Using VASP 6.6.1 with PBEsol, the electronic permittivity, effective hole mass and static permittivity were calculated for 7 crystals of space group Imm2 that contain arsenic, and the table below presents them side by side.

| crystal | electronic relative permittivity | hole mass (mₑ) | static relative permittivity |
|---|---|---|---|
| Al2GaAsP2 | 9.6 | 0.26 | 11.7 |
| As3N5 | 7.0 | 1.41 | 14.5 |
| Al4GaAs5 | 10.3 | 0.20 | 12.3 |
| AlGa4AsP4 | 10.6 | 0.21 | 12.7 |
| Al2BSbAs2 | 11.5 | 0.21 | 12.6 |
| Al2GaAs3 | 10.8 | 0.18 | 12.8 |
| Al3As2P | 9.1 | 0.27 | 11.2 |

A general trend links the two properties, in that a larger effective hole mass usually comes with a lower electronic permittivity. Compare Al2BSbAs2 with Al4GaAs5: Al2BSbAs2 has the larger effective hole mass, 0.21 mₑ against 0.20 mₑ, while its electronic permittivity of 11.5 is higher than the 10.3 of Al4GaAs5.